## Point defects in crystals that contain tellurium and their calculated maximum shift of a host atom and maximum gap near the Fermi level

Calculations with WC in SIESTA supply the maximum shift of a host atom and maximum gap near the Fermi level of 7 point defects in crystals that contain tellurium, and these values make up the table below.

| crystal | crystal structure | defect | max. shift of a host atom (Å) | max. gap near the Fermi level (eV) |
|---|---|---|---|---|
| MgCdTe2 | P3m1 | Cd-on-Mg antisite, cell of 36 atoms | 0.026 | 1.326 |
| BiSb3Te3S3 | – | S-on-Te antisite (site 1 of 3), sheet, cell of 20 atoms | 0.063 | 0.721 |
| TlBiTeSe | R3m | Te-on-Se antisite, cell of 28 atoms | 0.186 | 0.270 |
| Zn5TeC2 | P-62m | Zn vacancy (site 2 of 2), −2% biaxial strain in the (0001) plane, cell of 23 atoms | 0.419 | 0.335 |
| KNaTe | Pnma | Te vacancy, cell of 23 atoms | 0.431 | 0.967 |
| CdTe | zinc blende | Te vacancy, cell of 31 atoms | 0.654 | 1.060 |
| Mg2ZnCdTe4 | Cm | Te vacancy (next to 3 Mg and 1 Zn), cell of 31 atoms | 0.792 | 1.302 |

- No consistent connection between the maximum shift of a host atom and the maximum gap near the Fermi level can be discerned in these data.
- Among these crystals, the Cd-on-Mg antisite in MgCdTe2 has the largest maximum gap near the Fermi level and the Te-on-Se antisite in TlBiTeSe the smallest.
- If we separate the 3 crystals that contain cadmium from the rest, we find a mean maximum gap near the Fermi level of 1.229 eV for them and of 0.573 eV for the others.